# A table of density, volume per atom and band gap for crystals of space group R-3m

Calculated density, volume per atom and band gap are given for 11 crystals of space group R-3m, using r2SCAN as implemented in the unnamed plane-wave code.

| crystal | density (g/cm³) | volume per atom (Å³) | band gap (eV) |
|---|---|---|---|
| Ti8C5 | 4.58 | 12.4 | 0.0 |
| Ti3C2 | 4.62 | 12.1 | 0.0 |
| Na2BrF | 3.21 | 18.8 | 3.8 |
| Ba2TeS | 4.72 | 38.2 | 2.0 |
| Zr | 6.42 | 23.6 | 0.0 |
| LuGaN2 | 9.96 | 11.4 | 1.9 |
| BN | 2.18 | 9.4 | 0.0 |
| Na2IF | 3.59 | 22.2 | 2.5 |
| MgO2 | 3.13 | 10.0 | 3.2 |
| LaCuTe2 | 6.49 | 29.3 | 1.0 |
| Sc2C | 3.18 | 17.7 | 0.0 |

The 3 crystals that contain carbon have a mean band gap of 0.0 eV, the others 1.8 eV. The tabulated values show no consistent link between band gap and volume per atom.